### Calculated band gap, ionisation energy and electron affinity for films that contain oxygen

For 10 films that contain oxygen, band gap, ionisation energy and electron affinity were calculated with PBE in SIESTA, and the table gives the results. All calculations use structures relaxed with PBEsol.

```
crystal         crystal structure                     film  band gap (eV)  ionisation energy (eV)  electron affinity (eV)
CaMgO2(10-10)                R-3m                    4.6 Å          1.914                    3.05                    1.14
Na2PbO2(010)           P2_12_12_1                   13.5 Å          2.236                    3.66                    1.42
Mg2ZnCdO4(110)               P4mm                    8.8 Å          1.345                    4.65                    3.31
Ag2O(111)                       –   11 Å, O at the surface          0.415                    4.87                    4.46
Y2O3(100)                    C2/m                   18.2 Å          3.788                    4.96                    1.18
MgGeO3(001)                  C2/c                    5.1 Å          2.824                    6.19                    3.37
Al2O3(0001)                     –  11 Å, Al at the surface          5.021                    6.64                    1.62
CdAs2O6(11-20)              P-31m                    4.9 Å          2.328                    7.44                    5.11
LuTaO4(010)                  P2/c                    5.4 Å          4.643                    7.56                    2.91
HfSiO4(110)              I4_1/amd                    9.3 Å          4.493                    7.79                    3.30
```

The band gap is largest for Al2O3(0001) and smallest for Ag2O(111). A larger band gap tends to go with a higher ionisation energy, though not without exceptions. CaMgO2(10-10) and Ag2O(111) go against this tendency. The band gap of CaMgO2(10-10) is 1.914 eV and that of Ag2O(111) is 0.415 eV, but the ionisation energy of CaMgO2(10-10), 3.05 eV, is lower than that of Ag2O(111), 4.87 eV. Ionisation energy values of 4.96 eV for Y2O3(100) and 7.44 eV for CdAs2O6(11-20) give another exception: the ionisation energy of Y2O3(100) is lower, although its band gap is larger (3.788 eV against 2.328 eV).